# Computed effective hole mass and band gap of crystals of space group C2

This table lists the effective hole mass and band gap of 12 crystals of space group C2, as calculated with PBEsol in CP2K.

\begin{tabular}{lrr}
\hline
crystal & hole mass (mₑ) & band gap (eV) \\
\hline
Na2TaNbO6 & 2.397 & 3.9 \\
GeC3O8 & 1.984 & 3.8 \\
La3YTa2Nb2O16 & 2.012 & 3.6 \\
Si3SnO8 & 3.413 & 3.5 \\
InB3O6 & 2.605 & 3.2 \\
SnC2O6 & 2.025 & 2.8 \\
GaAlN2 & 0.469 & 2.2 \\
Al2Ag2SeS3 & 0.551 & 1.5 \\
InAlN2 & 0.325 & 1.0 \\
AlGa3In6P10 & 0.161 & 0.9 \\
ZnCdHgS3 & 0.647 & 0.6 \\
Zn2Si2SbAs3 & 0.102 & 0.5 \\
\hline
\end{tabular}

As a rule, a larger band gap goes with a larger effective hole mass in this table, though not in every case. One exception is GeC3O8: its band gap is larger than that of InB3O6 (3.8 eV against 3.2 eV), yet its effective hole mass is smaller (1.984 mₑ against 2.605 mₑ). Another such case involves Na2TaNbO6 and Si3SnO8. Although the band gap of Na2TaNbO6 (3.9 eV) is larger than that of Si3SnO8 (3.5 eV), the effective hole mass of Na2TaNbO6 is smaller, at 2.397 mₑ compared with 3.413 mₑ.